## Calculated densities of states near the Fermi level for crystals that contain zinc

For 11 crystals that contain zinc we calculated the densities of states near the Fermi level with revPBE in GPAW, and the table collects those values. Before these calculations, the crystal structures had already been relaxed with PBE. The mean atomic mass is set by the formula alone, and the calculations don't enter into it.

```
crystal     structure  DOS within 0.2 eV of the Fermi level (states/eV per atom)  mean atomic mass (u)
Zn2CrTe3         Imm2                                                        0.4                    94
YNbZnNi            Pm                                                        1.0                    76
ZrZnAgC2        I-4m2                                                        0.4                    58
ZnSiAs2           R3m                                                        0.1                    61
BaZnCd2O4      P4/mmm                                                        0.1                    61
ZnSiBi2           R3m                                                        0.3                   128
ZnFe2Co        P4/mmm                                                        0.5                    59
BaZnPdAs2        C2/m                                                        0.5                    92
ZnPt           P4/mmm                                                        0.2                   130
Zn3Pt3SnSb       Pmm2                                                        0.3                   128
YNbZnPt            Pm                                                        0.9                   111
```

If you try to match mean atomic mass against density of states near the Fermi level, nothing systematic comes out here.